**Crystals that contain oxygen compared by Young's modulus and longitudinal speed of sound**

The table below lists the Young's modulus and longitudinal speed of sound of 20 crystals that contain oxygen, all calculated with rigid-ion Morse in LAMMPS 22 Jul 2025.

| crystal | Young's modulus (GPa) | longitudinal speed of sound (km/s) |
|---|---|---|
| LiAlO2 (P4_12_12) | 61.76 | 7.542 |
| Si2GeO6 (C2) | 69.64 | 4.842 |
| Ba3Sr2CaO6 (P-62m) | 82.38 | 4.463 |
| MgZn5O6 (P31m) | 103.59 | 6.071 |
| MgGeO3 (Cm) | 154.01 | 6.993 |
| Li2Al2Si3GeO12 (P1) | 165.33 | 8.116 |
| CaZn3O4 (C2/m) | 171.74 | 5.994 |
| Mg2Ti3SnO10 (Cm) | 192.65 | 7.956 |
| Ca2ZrTiO6 (C2/m) | 234.73 | 8.451 |
| CaSnO3 (cubic perovskite) | 235.73 | 7.323 |
| Sr3ZrTi2O9 (Cmmm) | 244.56 | 7.667 |
| Ba2SrZr2SnO9 (Cmmm) | 247.48 | 6.969 |
| ZrGeO4 (P4/nbm) | 253.00 | 7.989 |
| BaSr2Zr3O9 (Cmmm) | 256.32 | 7.534 |
| Mg4NiO5 (C2/m) | 259.25 | 8.669 |
| ZnNi3O4 (R-3m) | 288.61 | 7.074 |
| SiSn3O8 (Immm) | 294.00 | 7.688 |
| Zr2TiSnO8 (Pmma) | 298.69 | 8.514 |
| Al2O3 (R-3) | 305.59 | 10.041 |
| ZrO2 (fluorite) | 412.13 | 9.151 |

The longitudinal speed of sound ranges from 4.463 km/s for Ba3Sr2CaO6 up to 10.041 km/s for Al2O3. Broadly, the crystals with a higher longitudinal speed of sound are the ones with a higher Young's modulus, though there are exceptions. Li2Al2Si3GeO12 doesn't fit that tendency. Its longitudinal speed of sound is higher than that of ZnNi3O4 (8.116 km/s against 7.074 km/s), yet its Young's modulus is lower (165.33 GPa against 288.61 GPa). LiAlO2 also goes against the trend when compared with CaZn3O4. Its longitudinal speed of sound is higher at 7.542 km/s against 5.994 km/s, while its Young's modulus is lower at 61.76 GPa against 171.74 GPa. For the 3 crystals that contain barium, the mean longitudinal speed of sound is 6.322 km/s. For all the others it is 7.652 km/s. With 7.542 km/s and 7.667 km/s, LiAlO2 and Sr3ZrTi2O9 are almost level in longitudinal speed of sound. Their Young's modulus is another matter: 61.76 GPa against 244.56 GPa.